# Computed substitution energy and gap between filled and empty levels of mercury-doped crystals that contain tellurium

Listed here are 9 mercury-doped crystals that contain tellurium together with their substitution energy and gap between filled and empty levels, each obtained from a PBEsol calculation in the unnamed plane-wave code.

| crystal | crystal structure | defect | substitution energy (eV) | gap between filled and empty levels (eV) |
|---|---|---|---|---|
| CdTe | P3_121 | Hg-doped, cell of 24 atoms | 0.477 | 0.0 |
| ZnCu2SiTe4 | I-42m | Hg-doped, cell of 32 atoms | 0.478 | 0.1 |
| Zn4CdTe4Se | Imm2 | Hg-doped, cell of 50 atoms | 0.595 | 0.9 |
| ZnTe | wurtzite | Hg-doped, cell of 36 atoms | 0.601 | 1.1 |
| Zn5Te4Se | R3m | Hg-doped, cell of 40 atoms | 0.686 | 0.5 |
| GaAgTe2 | I-42d | Hg-doped, cell of 32 atoms | 0.845 | 0.0 |
| InTe | – | Hg-doped, sheet, cell of 36 atoms | 0.998 | 0.0 |
| AlAgTe2 | I-42d | Hg-doped, cell of 32 atoms | 1.248 | 0.0 |
| SrTe | rock salt | Hg-doped, cell of 32 atoms | 4.335 | 0.6 |

Across these crystals, knowing the substitution energy says little about the gap between filled and empty levels. The 4 crystals that contain zinc have a mean gap between filled and empty levels of 0.7 eV, while the remaining ones average 0.1 eV.

The defect energies are for neutral defects, where atoms are exchanged with the pure elements.